Density, formation energy and mean nearest-neighbour distance of crystals that contain selenium

Here we give calculated density, formation energy and mean nearest-neighbour distance for 7 crystals that contain selenium. All values come from PBE+D3(BJ) runs in VASP 6.6.1.

```
crystal               density (g/cm³)  formation energy (eV/atom)  mean nearest-neighbour distance (Å)
SeS11 (C2)                        2.5                       -0.07                                 2.09
Zr3HfSe6S2 (Pm)                   5.8                       -1.42                                 2.61
Hf4TiSe10 (C2/m)                  7.3                       -1.28                                 2.63
HfMoSe4 (P-3m1)                   7.5                       -0.85                                 2.60
Pt2Mo2TeSe4S3 (P3m1)              7.9                       -0.31                                 2.50
Hf4Te3Se5 (Cm)                    8.0                       -1.13                                 2.72
TaW3Se2S6 (Imm2)                  8.2                       -0.90                                 2.44
```

The largest mean nearest-neighbour distance in the table belongs to Hf4Te3Se5 (2.72 Å), the smallest to SeS11 (2.09 Å). Across the table, mean nearest-neighbour distance and formation energy mostly move in opposite directions, a larger mean nearest-neighbour distance usually meaning a lower formation energy. Despite a mean nearest-neighbour distance of 2.72 Å, larger than the 2.61 Å of Zr3HfSe6S2, Hf4Te3Se5 has a formation energy of -1.13 eV/atom, which is higher than the -1.42 eV/atom of Zr3HfSe6S2. Zr3HfSe6S2 and HfMoSe4 have nearly the same mean nearest-neighbour distance (2.61 Å and 2.60 Å) but clearly different formation energies (-1.42 eV/atom and -0.85 eV/atom).